## Calculated shear modulus, elastic constant C13, elastic constant C12 and elastic constant C33 for crystals that contain germanium

We calculated the shear modulus, elastic constant C13, elastic constant C12 and elastic constant C33 of 17 crystals that contain germanium with MACE-MPA-0, using MACE. The results are collected in the table.

| crystal | shear modulus (GPa) | C13 (GPa) | C12 (GPa) | C33 (GPa) |
|---|---|---|---|---|
| Si5GeC4 (I-4m2) | 87.18 | 127.6 | 45.5 | 271.4 |
| HgGeO3 (R-3c) | 77.16 | 90.2 | 131.3 | 278.1 |
| ZrHfGe2O8 (P422) | 74.99 | 131.1 | 202.6 | 452.1 |
| HfGeO4 (I-4m2) | 62.72 | 128.4 | 93.2 | 254.1 |
| InCo4Ge3 (R3) | 60.68 | 90.8 | 102.7 | 214.8 |
| HfTiGe2O6 (P4/mmm) | 60.52 | 95.8 | 154.4 | 294.3 |
| InCuGe2O6 (R3) | 56.64 | 71.9 | 129.0 | 162.8 |
| BaGeSO2 (P4/mmm) | 54.11 | 45.4 | 107.8 | 175.3 |
| MnFeGe4 (I422) | 47.85 | 53.3 | 43.4 | 168.1 |
| SiGe (P-3m1) | 44.84 | 38.1 | 54.1 | 157.3 |
| Sc2Zn4FeGe2 (I4/mmm) | 40.94 | 71.2 | 63.4 | 140.3 |
| SrFePdGe2 (I-4m2) | 36.91 | 57.6 | 21.8 | 100.6 |
| Co5Pt3SiGe3 (P3m1) | 32.05 | 144.2 | 214.8 | 198.6 |
| SiGe7Sn2 (R3m) | 28.95 | 36.8 | 44.8 | 117.3 |
| TiGe2SnO6 (R3m) | 23.25 | 38.8 | 101.0 | 101.4 |
| NbSi4Ge4C (R3m) | 19.50 | 57.6 | 57.4 | 150.0 |
| GeSn (R-3m) | 15.74 | 38.2 | 33.8 | 97.1 |

On the whole, the elastic constant C33 tended to be higher where the shear modulus was higher. Comparing SrFePdGe2 with NbSi4Ge4C gave an exception. SrFePdGe2 had a higher shear modulus, 36.91 GPa against 19.50 GPa, and still an elastic constant C33 that was lower, 100.6 GPa against 150.0 GPa.